This table gives 11 crystals of space group R3 with their band gaps, calculated in GPAW 26.7.0 with MS2. The input structures are PBE relaxed structures. The mean atomic mass column comes from the formula, not from the calculations.

| crystal | band gap (eV) | mean atomic mass (u) |
|---|---|---|
| NaLiTaNbS6 | 1.1 | 50 |
| MgZnSi2O6 | 4.6 | 24 |
| LaYScSbO6 | 3.0 | 49 |
| ScGaBi2O6 | 3.1 | 63 |
| Al2GaInO6 | 3.2 | 33 |
| Ga4Ni3Pt | 0.0 | 81 |
| GaIn3S6 | 0.7 | 61 |
| MgZnSiSnO6 | 2.9 | 33 |
| Li2TaNbSe6 | 0.8 | 76 |
| Li2TaNbS6 | 1.0 | 48 |
| MgZnSn2O6 | 2.0 | 42 |

Band gap spans from 0.0 eV for Ga4Ni3Pt to 4.6 eV for MgZnSi2O6. A larger band gap generally goes with a lower mean atomic mass here, though not in every case. One exception: the band gap of ScGaBi2O6 is larger than that of Li2TaNbS6, 3.1 eV against 1.0 eV, yet its mean atomic mass, 63 u, is higher than 48 u.